Results for crystals that contain germanium: band gap and volume per atom

The table lists the calculated band gap and volume per atom of 7 crystals that contain germanium. All values were obtained with r2SCAN in GPAW 26.7.0.

| crystal | band gap (eV) | volume per atom (Å³) |
|---|---|---|
| GePb3C2 (P6_3mc) | 0.000 | 22.637 |
| GeSn7 (Cm) | 0.000 | 33.477 |
| GePb7 (P-43m) | 0.000 | 38.969 |
| GePbC2 (P-4m2) | 0.564 | 14.865 |
| Si5Ge3 (P3m1) | 0.592 | 21.116 |
| K2GeSnCl6 (Pm) | 3.385 | 29.842 |
| MgGeO3 (R32) | 3.783 | 9.629 |

The band gaps and volumes per atom in the table are broadly anticorrelated: crystals with a larger band gap mostly show a smaller volume per atom. An exception to this trend is K2GeSnCl6: its band gap is larger than that of GePbC2 (3.385 eV vs 0.564 eV), yet its volume per atom is larger (29.842 Å³ vs 14.865 Å³). When the crystals are divided according to whether they contain lead, the mean band gap is 0.188 eV for the 3 that do and 1.940 eV for those that do not.